14 crystals of space group C2/m listed. Their maximum zone-centre phonon frequency without LO shift and formation energy were calculated with MACE-MPA-0, run in MACE. Mean atomic mass is not a calculated result. It follows from the formula.

```
crystal	mean atomic mass (u)	max. phonon at Γ, no LO shift (cm⁻¹)	formation energy (eV/atom)
Ca2ScRuO6	32.22	724.95	-2.61
AlInCu2O4	41.61	653.78	-1.68
Nb4VCr2N7	44.61	512.77	-0.79
Zn6HgO7	50.35	489.29	-1.23
NbCuS3	50.53	410.93	-0.51
ZrMo2N3	54.19	513.48	-0.70
LaCN	54.98	1553.17	-0.58
Sr2SnPbO6	59.71	650.03	-2.12
HfVSn2S8	60.28	322.64	-0.75
Zr4HfN5	61.34	487.70	-1.76
KBaFe4As4	69.95	276.62	-0.40
Mg2CdHg3O6	71.57	635.95	-1.36
Hg2Pb3S5	118.31	226.65	-0.30
In3AuSn4	127.03	144.26	0.02
```

Largest value of maximum zone-centre phonon frequency without LO shift is for LaCN (1553.17 cm⁻¹). Smallest is for In3AuSn4 (144.26 cm⁻¹). Where the formation energy is higher, the maximum zone-centre phonon frequency without LO shift is mostly lower.

Compare LaCN and Zr4HfN5. LaCN has the higher formation energy, −0.58 eV/atom against −1.76 eV/atom. But its maximum zone-centre phonon frequency without LO shift is higher, 1553.17 cm⁻¹ against 487.70 cm⁻¹. Mean maximum zone-centre phonon frequency without LO shift for the 4 crystals that contain nitrogen: 766.78 cm⁻¹. For the rest: 453.51 cm⁻¹.